Table of distance to the site's neighbours, change in volume per atom and density of states near the Fermi level for point defects in crystals that contain rhenium

Here is a table of 14 point defects in crystals that contain rhenium with their distance to the site's neighbours, change in volume per atom and density of states near the Fermi level, all calculated with r2SCAN in VASP.

```
crystal     crystal structure                      defect  mean distance to neighbours (Å)  change in volume (%)  DOS within 0.4 eV of the Fermi level (states/eV per atom)
ReW3O12                P4/mmm   H-doped, cell of 32 atoms                           1.9211                -0.361                                                      0.151
Re3MoO12                 Pmmm  Ta-doped, cell of 32 atoms                           1.9587                 1.702                                                      0.164
Re3MoTe4S4                R3m  Cl-doped, cell of 24 atoms                           2.4080                -0.089                                                      0.183
ReB2                 P6_3/mmc  Ga-doped, cell of 24 atoms                           2.0241                 4.367                                                      0.205
Ti2ReB2                P4/mbm                       25% F                           2.0088                 3.884                                                      0.266
Re2C                 P6_3/mmc                    6.25% Ag                           2.3096                 1.044                                                      0.343
HfReSi                  P-62m                    16.7% Ga                           2.7074                 0.766                                                      0.354
ReMoTe2S2                Imm2   N-doped, cell of 24 atoms                           1.9886                -0.703                                                      0.404
NbReSi                  P-62m  Ge-doped, cell of 27 atoms                           2.5722                 1.399                                                      0.447
TiTaRe2               Heusler   W-doped, cell of 32 atoms                           2.7123                 0.002                                                      0.449
RuRe2B2                P4/mbm                       25% W                           2.6527                 0.868                                                      0.506
UReB4                    Cmmm  Hf-doped, cell of 24 atoms                           2.7637                -1.435                                                      0.535
Re7B3                  P6_3mc                     16.7% S                           2.3123                 2.674                                                      0.540
ReMo3                  P4/mmm                    4.17% Ta                           2.7406                 0.403                                                      0.751
```

The density of states near the Fermi level and the distance to the site's neighbours broadly move together here. A higher density of states near the Fermi level usually means a larger distance to the site's neighbours, though not in every case. N-doped ReMoTe2S2 and Cl-doped Re3MoTe4S4 are a case where the trend breaks. Although N-doped ReMoTe2S2 has the higher density of states near the Fermi level, at 0.404 states/eV per atom versus 0.183 states/eV per atom, its distance to the site's neighbours is smaller, at 1.9886 Å versus 2.4080 Å. The largest distance to the site's neighbours in the table belongs to Hf-doped UReB4 (2.7637 Å), and the smallest to H-doped ReW3O12 (1.9211 Å).